## Calculated maximum atomic spin moments of crystals of space group P3m1 that contain sulfur

The calculations used PBEsol as implemented in CP2K 2026.2. They were carried out for 9 crystals of space group P3m1 that contain sulfur. The table gives the resulting maximum atomic spin moments. The crystal structures had been relaxed with PBE+D3(BJ) before these calculations. The mean atomic mass is not a result of the calculations. It follows from the formula.

| crystal | max. spin moment of an atom (μB) | mean atomic mass (u) |
|---|---|---|
| NbReW2S8 | 0.30 | 75.27 |
| NbFeW2S8 | 0.00 | 64.41 |
| NbMnW2S8 | 1.42 | 64.33 |
| VMoSe3S | 1.03 | 69.31 |
| TiMoTeS3 | 0.30 | 61.27 |
| TaReSe3S | 0.10 | 106.02 |
| TiReMo2S8 | 0.26 | 56.87 |
| TiReW2S8 | 0.30 | 71.52 |
| NbVW2S8 | 0.87 | 64.00 |

A crystal's mean atomic mass gives no clear hint of its maximum atomic spin moment in this set. The mean atomic mass is almost equal for NbFeW2S8 and NbVW2S8, at 64.41 u and 64.00 u. The maximum atomic spin moment is not. It is 0.00 μB for NbFeW2S8 and 0.87 μB for NbVW2S8.